## Calculated formation energy, band gap and volume per atom for crystals that contain oxygen

This brief covers 16 crystals that contain oxygen. The formation energy, band gap and volume per atom in the table come from my r2SCAN calculations in the unnamed plane-wave code. Unlike the other columns, the mean atomic mass follows from the formula alone.

| crystal | formation energy (eV/atom) | mean atomic mass (u) | band gap (eV) | volume per atom (Å³) |
|---|---|---|---|---|
| LuYZr2O7 (Imma) | -3.75 | 51 | 3.1 | 12.948 |
| SrTiO3 (R3c) | -3.46 | 37 | 2.5 | 11.954 |
| LuTaO4 (Pmn2_1) | -3.34 | 70 | 4.9 | 21.083 |
| Ba2YNbO6 (P4/mmm) | -3.27 | 55 | 0.5 | 15.285 |
| TaAlO4 (Pnc2) | -3.17 | 45 | 4.1 | 10.096 |
| Nb2O5 (I4/mmm) | -2.72 | 38 | 1.4 | 18.837 |
| TiWO4 (P-42_1m) | -2.64 | 49 | 0.5 | 10.889 |
| NbGaO4 (P2/c) | -2.57 | 38 | 3.6 | 10.603 |
| ZrSiGeSnO8 (Imm2) | -2.43 | 37 | 2.8 | 10.517 |
| Sr5CaNb2O8 (I4/mmm) | -2.39 | 49 | 0.0 | 14.761 |
| ScInCdO4 (R3m) | -2.31 | 48 | 1.7 | 13.726 |
| WO3 (P4/ncc) | -2.31 | 58 | 1.5 | 13.533 |
| ReW3O12 (Pmm2) | -2.15 | 58 | 0.0 | 13.732 |
| Sc3CuO (Pm-3m) | -1.39 | 43 | 0.0 | 16.144 |
| Ba2Mn2Bi2O (P6_3/mmc) | -1.24 | 117 | 0.0 | 29.192 |
| Tl2Cd2CuO6 (I4/mmm) | -0.75 | 72 | 0.0 | 13.417 |

Crystals with a higher formation energy mostly have a smaller band gap, though not in every case. ZrSiGeSnO8 and Ba2YNbO6 do not fit the tendency. With -2.43 eV/atom against -3.27 eV/atom, ZrSiGeSnO8 has the higher formation energy, while its band gap of 2.8 eV is larger than the 0.5 eV of Ba2YNbO6. With formation energies of -2.43 eV/atom and -2.39 eV/atom, ZrSiGeSnO8 and Sr5CaNb2O8 are almost alike. Their band gaps, 2.8 eV and 0.0 eV, are not.